Table of distance to the site's neighbours and change in volume per atom for point defects in crystals that contain bromine

The table below lists the distance to the site's neighbours and change in volume per atom of 11 point defects in crystals that contain bromine, calculated with rVV10 in the unnamed plane-wave code.

```
crystal    crystal structure                      defect  mean distance to neighbours (Å)  change in volume (%)
YBr                    P-3m1                      25% La                             3.07                 3.724
Pb3I5Br                 P3m1  Te-doped, cell of 36 atoms                             3.16                -0.807
MgGe2Br6               P-3m1  In-doped, cell of 36 atoms                             2.94                 0.740
ThBaBr6                 Pmma  Sc-doped, cell of 32 atoms                             3.04                -1.185
Ge3I5Br                 P3m1                    8.33% In                             3.15                 0.681
Ru2Br3Cl3               Amm2  Pt-doped, cell of 32 atoms                             2.49                 1.264
Mo2SBr2                 Cmcm  Te-doped, cell of 30 atoms                             2.80                 0.473
TiPBr                   P3m1  Ge-doped, cell of 27 atoms                             2.62                -0.107
GeSnI2Br2               P2/m  Bi-doped, cell of 24 atoms                             3.19                 0.573
ScVBr6                 P-31m  Mg-doped, cell of 48 atoms                             2.67                -0.464
CrCuBr4                 P2/m  Se-doped, cell of 24 atoms                             2.42                 0.015
```

Bi-doped GeSnI2Br2 has the largest distance to the site's neighbours in the table, 3.19 Å, and Se-doped CrCuBr4 the smallest, 2.42 Å. No clear tendency links the distance to the site's neighbours to the change in volume per atom in this table. For the 3 entries that contain iodine, the distance to the site's neighbours averages 3.17 Å. The remaining entries average 2.76 Å. Compare YBr with 25% La (distance to the site's neighbours 3.07 Å, change in volume per atom 3.724 %) with Sc-doped ThBaBr6 (distance to the site's neighbours 3.04 Å, change in volume per atom -1.185 %): close in the first, clearly apart in the second.